The rows hold 10 point defects in crystals that contain niobium. Their maximum shift of a host atom, defect formation energy and outward shift of the neighbours are calculated values, obtained with rev-vdW-DF2 in Quantum ESPRESSO.

```
crystal	crystal structure	defect	max. shift of a host atom (Å)	defect formation energy (eV)	mean outward shift of neighbours (Å)
NbW2MoSe8	P-6m2	Nb-on-W antisite, cell of 36 atoms	0.042	-0.94	0.034
NbMoTeSe3	P3m1	Mo vacancy, cell of 23 atoms	0.082	4.86	0.018
NbW3Se7S	P3m1	Se vacancy (site 6 of 7), cell of 35 atoms	0.077	3.14	-0.065
NbW2MoS8	P3m1	S vacancy (site 5 of 8), cell of 35 atoms	0.098	3.31	0.009
NbMoSe2S2	P3m1	Se vacancy (site 2 of 4), cell of 35 atoms	0.062	3.01	0.040
NbWTe2Se2	P3m1	Se vacancy (next to 3 Nb), cell of 23 atoms	0.357	2.67	0.229
NbMoTe2Se2	P-6m2	Nb vacancy, cell of 23 atoms	0.095	4.29	0.062
TaNbSeS3	P3m1	Se vacancy, cell of 23 atoms	0.406	2.08	0.152
NbMoSe4	P-6m2	Mo-on-Se antisite (next to 3 Mo), cell of 24 atoms	0.183	4.49	-0.162
NbW3SeS7	P3m1	W vacancy (site 1 of 3), cell of 35 atoms	0.128	5.21	-0.012
```

The maximum shift of a host atom of the Se vacancy in TaNbSeS3 is the largest here, at 0.406 Å. That of the Nb-on-W antisite in NbW2MoSe8 is the smallest, at 0.042 Å. The maximum shift of a host atom does not follow the outward shift of the neighbours in any clear way. The 6 crystals that contain molybdenum have a mean maximum shift of a host atom of 0.094 Å. The others average 0.242 Å.

These defect energies assume no charge and exchange of atoms with the pure elements.